Listed below are 19 films that contain antimony and their ionisation energy, minimum direct gap and mean nearest-neighbour distance, each computed in the unnamed code with PBE.

```json
[
  {"crystal": "Na6BiSb(11-20)", "crystal structure": "P-6m2", "film": "5.4 Å", "ionisation energy (eV)": 2.96, "minimum direct gap (eV)": 0.408, "mean nearest-neighbour distance (Å)": 3.10},
  {"crystal": "Li4CuAgSb2(11-20)", "crystal structure": "R3m", "film": "9.2 Å", "ionisation energy (eV)": 3.50, "minimum direct gap (eV)": 0.273, "mean nearest-neighbour distance (Å)": 2.66},
  {"crystal": "Al3In3Sb2AsP3(10-10)", "crystal structure": "P31m", "film": "18.9 Å", "ionisation energy (eV)": 4.43, "minimum direct gap (eV)": 0.628, "mean nearest-neighbour distance (Å)": 2.52},
  {"crystal": "GeSnSb2Te5(010)", "crystal structure": "Cm", "film": "6.2 Å", "ionisation energy (eV)": 4.54, "minimum direct gap (eV)": 0.848, "mean nearest-neighbour distance (Å)": 2.81},
  {"crystal": "GaIn4Sb5(11-20)", "crystal structure": "R3m", "film": "7.0 Å", "ionisation energy (eV)": 4.60, "minimum direct gap (eV)": 0.631, "mean nearest-neighbour distance (Å)": 2.81},
  {"crystal": "Ga3InSb2As2(11-20)", "crystal structure": "P3m1", "film": "10.7 Å", "ionisation energy (eV)": 4.69, "minimum direct gap (eV)": 0.581, "mean nearest-neighbour distance (Å)": 2.56},
  {"crystal": "GaAlSb2(11-20)", "crystal structure": "R3m", "film": "8.8 Å", "ionisation energy (eV)": 4.70, "minimum direct gap (eV)": 1.020, "mean nearest-neighbour distance (Å)": 2.68},
  {"crystal": "Ga2SbP(110)", "crystal structure": "–", "film": "9 Å, P at the surface", "ionisation energy (eV)": 4.70, "minimum direct gap (eV)": 0.528, "mean nearest-neighbour distance (Å)": 2.47},
  {"crystal": "Bi2Sb2Te5Se(010)", "crystal structure": "Cm", "film": "6.4 Å", "ionisation energy (eV)": 4.74, "minimum direct gap (eV)": 0.589, "mean nearest-neighbour distance (Å)": 2.83},
  {"crystal": "In5Sb3P2(110)", "crystal structure": "–", "film": "12 Å, P at the surface", "ionisation energy (eV)": 4.75, "minimum direct gap (eV)": 0.266, "mean nearest-neighbour distance (Å)": 2.72},
  {"crystal": "AlIn4Sb3As2(11-20)", "crystal structure": "R3m", "film": "9.0 Å", "ionisation energy (eV)": 4.75, "minimum direct gap (eV)": 0.776, "mean nearest-neighbour distance (Å)": 2.69},
  {"crystal": "Al2Ga2Sb3As(11-20)", "crystal structure": "R3m", "film": "8.7 Å", "ionisation energy (eV)": 4.80, "minimum direct gap (eV)": 0.975, "mean nearest-neighbour distance (Å)": 2.60},
  {"crystal": "In4SbAs3(11-20)", "crystal structure": "P3m1", "film": "11.1 Å", "ionisation energy (eV)": 4.82, "minimum direct gap (eV)": 0.591, "mean nearest-neighbour distance (Å)": 2.68},
  {"crystal": "ZnSiSb2(11-20)", "crystal structure": "R3m", "film": "4.3 Å", "ionisation energy (eV)": 5.03, "minimum direct gap (eV)": 0.702, "mean nearest-neighbour distance (Å)": 2.54},
  {"crystal": "Ga6Sb3AsP2(10-10)", "crystal structure": "P31m", "film": "6.2 Å", "ionisation energy (eV)": 5.03, "minimum direct gap (eV)": 0.953, "mean nearest-neighbour distance (Å)": 2.45},
  {"crystal": "AlBSb2(11-20)", "crystal structure": "R3m", "film": "4.0 Å", "ionisation energy (eV)": 5.15, "minimum direct gap (eV)": 1.105, "mean nearest-neighbour distance (Å)": 2.32},
  {"crystal": "Al3InSb2P2(010)", "crystal structure": "Cm", "film": "8.4 Å", "ionisation energy (eV)": 5.18, "minimum direct gap (eV)": 1.310, "mean nearest-neighbour distance (Å)": 2.46},
  {"crystal": "PbSbClO2(100)", "crystal structure": "Cmcm", "film": "8.5 Å", "ionisation energy (eV)": 5.77, "minimum direct gap (eV)": 1.360, "mean nearest-neighbour distance (Å)": 2.33},
  {"crystal": "CaSb2O6(11-20)", "crystal structure": "P-31m", "film": "10.6 Å", "ionisation energy (eV)": 7.16, "minimum direct gap (eV)": 1.806, "mean nearest-neighbour distance (Å)": 2.02}
]
```

The minimum direct gaps range from 0.266 eV for In5Sb3P2(110) to 1.806 eV for CaSb2O6(11-20). In general, the ionisation energy is higher where the minimum direct gap is larger. A counterexample is Al3In3Sb2AsP3(10-10), whose minimum direct gap (0.628 eV) is larger than that of In5Sb3P2(110) (0.266 eV) but whose ionisation energy (4.43 eV) is lower than the value for In5Sb3P2(110) (4.75 eV).